### Results for films that contain oxygen, surface energy and band gap

Here are surface energy and band gap for 13 films that contain oxygen. Every value was calculated with r2SCAN, using the unnamed plane-wave code.

| crystal | crystal structure | film | surface energy (J/m²) | band gap (eV) |
|---|---|---|---|---|
| SnSiO4(100) | I-4 | 5.3 Å | 0.66 | 3.2 |
| CuO(101) | P4_2/mmc | 10.2 Å | 0.80 | 0.0 |
| CsRbO2(100) | Imm2 | 6.3 Å | 0.45 | 1.1 |
| CdO(10-10) | wurtzite | 9.4 Å | 0.90 | 0.6 |
| Lu4S5O(100) | C2 | 4.9 Å | 0.74 | 2.6 |
| BaSrCa2Sb2O(100) | I4mm | 9.6 Å | 0.88 | 0.5 |
| Ba2IrO4(001) | I4/mmm | 6.5 Å | 0.49 | 0.0 |
| InCu3O2(0001) | R-3m | 16.2 Å | 0.17 | 0.0 |
| AlAgO2(10-10) | R-3m | 4.2 Å | 2.52 | 0.0 |
| Ag2O3(110) | Fdd2 | 8.1 Å | 0.97 | 0.0 |
| Ba2LuCu3O6(101) | P4/mmm | 3.6 Å | 0.99 | 0.0 |
| VO2(100) | Pnma | 13.9 Å | 0.50 | 0.0 |
| Sr2TiSnO6(100) | I4/m | 5.6 Å | 1.09 | 3.6 |

AlAgO2(10-10) has the highest surface energy here (2.52 J/m²), and InCu3O2(0001) the lowest (0.17 J/m²). In this table, band gap and surface energy don't appear to be related in any clear way.